**Table of band gap and mean nearest-neighbour distance for a set of crystals of space group P-3m1 that contain arsenic**

Here are 8 crystals of space group P-3m1 that contain arsenic with their band gap and mean nearest-neighbour distance. Every value was computed with PBE+D3(BJ), and the runs were done in Quantum ESPRESSO.

```
crystal	band gap (eV)	mean nearest-neighbour distance (Å)
AlB2As3	0.00	2.0816
As2TeC2	0.00	2.0928
AlBAs2	0.00	2.1707
Cd2As2O5	0.00	2.2245
CaBe2As2	0.60	2.4222
CaZn2As2	0.51	2.6000
Mg3As2	0.92	2.6482
CaCd2As2	0.32	2.7702
```

The mean nearest-neighbour distance spans from 2.0816 Å for AlB2As3 up to 2.7702 Å for CaCd2As2. As a rule, though not without exceptions, a crystal with a larger mean nearest-neighbour distance in this table also has a larger band gap. Not every crystal fits, though. CaCd2As2 has a mean nearest-neighbour distance of 2.7702 Å against 2.4222 Å for CaBe2As2, but its band gap, at 0.32 eV, is smaller than the 0.60 eV of CaBe2As2.